Listed below are the work function and density of states near the Fermi level of 15 films that contain yttrium. The values were calculated with CP2K 2026.2 at the LDA level. The crystal structures were not relaxed in these calculations but taken from a prior relaxation with PBEsol.

| crystal | crystal structure | film | work function (eV) | DOS within 0.2 eV of the Fermi level (states/eV per atom) |
|---|---|---|---|---|
| YB12(001) | Fm-3m | 11.2 Å | 5.6 | 0.169 |
| YSc2N3(10-10) | P-3m1 | 8.5 Å | 3.9 | 0.328 |
| Y2BiO2(101) | I4/mmm | 3.7 Å | 3.8 | 0.338 |
| Y2Al3As2(001) | C2/m | 7.0 Å | 3.8 | 0.346 |
| Y2MgC2(11-20) | P-6m2 | 3.7 Å | 3.2 | 0.534 |
| YAl2Ge2(11-20) | P-3m1 | 8.5 Å | 4.1 | 0.587 |
| Ca2Y2As2C(11-20) | P-6m2 | 6.2 Å | 3.7 | 0.691 |
| YCu2(100) | Imma | 4.2 Å | 4.0 | 0.841 |
| YVAl6(100) | I4mm | 4.0 Å | 4.0 | 0.903 |
| YTiGe(100) | P4/nmm | 10.0 Å | 3.7 | 1.276 |
| Cs5Na2Y7(10-10) | – | 8 Å, Na at the surface | 2.3 | 1.412 |
| Cs5K2Y7(10-10) | – | 8 Å, K at the surface | 2.5 | 1.581 |
| Cs5Rb2Y7(10-10) | – | 8 Å, Rb at the surface | 2.5 | 1.589 |
| CsY(10-10) | – | 8 Å, Cs at the surface | 2.4 | 1.610 |
| YSc(11-20) | WC type | 6.9 Å | 3.1 | 1.825 |

The work functions range from 2.3 eV for Cs5Na2Y7(10-10) to 5.6 eV for YB12(001). A broad inverse correlation between work function and density of states near the Fermi level is observed, with a larger work function mostly going together with a lower density of states near the Fermi level.

This tendency is not followed by YVAl6(100) and Y2MgC2(11-20). Although the work function of YVAl6(100) is larger (4.0 eV against 3.2 eV), its density of states near the Fermi level of 0.903 states/eV per atom is higher than the 0.534 states/eV per atom of Y2MgC2(11-20). Averaged over the 4 crystals that contain caesium, the work function amounts to 2.4 eV. The average over the rest of the table is 3.9 eV.